**Crystals that contain phosphorus: computed Fermi velocity and mean nearest-neighbour distance**

The table below covers 20 crystals that contain phosphorus. Its columns give the Fermi velocity and mean nearest-neighbour distance. None of these values was measured. They come from LDA calculations in GPAW 26.7.0. The column for mean atomic mass needs no calculation. The formula gives it directly.

| crystal | mean Fermi velocity (×10⁵ m/s) | mean atomic mass (u) | mean nearest-neighbour distance (Å) |
|---|---|---|---|
| LiAlPCl (R3m) | 2.4 | 25.1 | 2.2873 |
| TiBPN (P-6m2) | 5.8 | 25.9 | 1.8795 |
| AlP (NiAs type) | 5.9 | 29.0 | 2.5000 |
| AlP (rock salt) | 6.7 | 29.0 | 2.5044 |
| Ca2P (R-3m) | 2.7 | 37.0 | 2.7796 |
| CoNiP2 (P4/mmm) | 4.0 | 44.9 | 2.4010 |
| LiAlPI (R3m) | 2.8 | 47.9 | 2.3923 |
| BSbP2 (P-4m2) | 7.9 | 48.6 | 2.1727 |
| NbP (P6_3/mmc) | 4.4 | 61.9 | 2.4128 |
| NbP (rock salt) | 6.8 | 61.9 | 2.4946 |
| MoP (NiAs type) | 6.1 | 63.5 | 2.4289 |
| NbPBr (P3m1) | 3.2 | 67.9 | 2.5200 |
| YGaSbP (Pmm2) | 3.9 | 77.8 | 2.5204 |
| WP2 (I4/mmm) | 6.9 | 81.9 | 2.5813 |
| TaNbP2 (P3m1) | 2.3 | 84.0 | 2.3829 |
| TaNbP2 (P-6m2) | 3.5 | 84.0 | 2.5062 |
| Hf2PC (R-3m) | 6.9 | 100.0 | 2.3772 |
| HfP (NiAs type) | 5.0 | 104.7 | 2.6045 |
| WP (I4_1md) | 4.8 | 107.4 | 2.4334 |
| GaBiSbP (Pmm2) | 5.7 | 107.9 | 2.5983 |

The mean atomic mass and the Fermi velocity do not follow each other in any clear way in this set. The Fermi velocity spans a range from 2.3 ×10⁵ m/s for TaNbP2 (P3m1) to 7.9 ×10⁵ m/s for BSbP2. These results say nothing about whether each crystal can be made. Some of them exist only on paper.